We report the band gap and ionisation energy of 6 single layers that contain chlorine. Every value results from a calculation with HSE06 in VASP.

| crystal | band gap (eV) | ionisation energy (eV) |
|---|---|---|
| MgCl2 | 7.5 | 9.230 |
| GaInCl6 | 5.5 | 9.024 |
| InCl3 | 5.4 | 9.187 |
| PbClF | 4.6 | 8.051 |
| CrCl3 | 4.1 | 8.530 |
| TiCrCl6 | 2.5 | 7.063 |

- A higher ionisation energy mostly goes with a larger band gap in this set.
- One exception is InCl3: its ionisation energy is higher than that of GaInCl6 (9.187 eV against 9.024 eV), yet its band gap is smaller (5.4 eV against 5.5 eV).
- The table spans band gap values between 2.5 eV, for TiCrCl6, and 7.5 eV, for MgCl2.